For this exercise, the density of states near the Fermi level and density of 17 crystals that contain barium were calculated with AM05, using SIESTA 5.4.2, and collected in the table below. The mean atomic mass needed no calculation of the kind described above, since it followed from the formula alone.

| crystal | DOS within 0.2 eV of the Fermi level (states/eV per atom) | mean atomic mass (u) | density (g/cm³) |
|---|---|---|---|
| BaTaO3 (cubic perovskite) | 0.23 | 73.3 | 9.0 |
| BaRu2PbO6 (Imm2) | 0.57 | 64.3 | 8.5 |
| Ba2TaRuO6 (Fm-3m) | 0.45 | 65.3 | 8.2 |
| Ba2TaRuO6 (P4/mmm) | 0.33 | 65.3 | 8.2 |
| BaPbO3 (cubic perovskite) | 0.41 | 78.5 | 8.0 |
| BaHfCuO4 (I4mm) | 0.12 | 63.3 | 8.0 |
| BaMoO3 (cubic perovskite) | 0.37 | 56.3 | 7.2 |
| BaPb (Cmcm) | 0.37 | 172.3 | 7.0 |
| BaSrRu2O6 (Imm2) | 0.57 | 52.3 | 7.0 |
| BaRu2P2 (I4/mmm) | 0.32 | 80.3 | 6.9 |
| BaCaRu2O6 (Imm2) | 0.64 | 47.6 | 6.5 |
| Ba2TiNbO6 (P4/mmm) | 0.20 | 51.1 | 6.4 |
| BaAl2SnO6 (P4/mmm) | 0.25 | 40.6 | 6.2 |
| BaCd (CsCl type) | 0.64 | 124.9 | 5.9 |
| Ba4BiSb (I4mm) | 0.52 | 146.7 | 5.7 |
| Ba2N (R-3m) | 0.62 | 96.2 | 4.9 |
| BaAl4 (I4/mmm) | 0.27 | 49.1 | 3.6 |

- Reading down the column, we found the highest density for BaTaO3 (9.0 g/cm³) and the lowest density for BaAl4 (3.6 g/cm³).
- Comparing the columns for density and density of states near the Fermi level revealed no clear tendency in either direction.
- With a density of 6.5 g/cm³, BaCaRu2O6 was close to Ba2TiNbO6 at 6.4 g/cm³. Their densities of states near the Fermi level, however, were clearly apart, at 0.64 states/eV per atom and 0.20 states/eV per atom.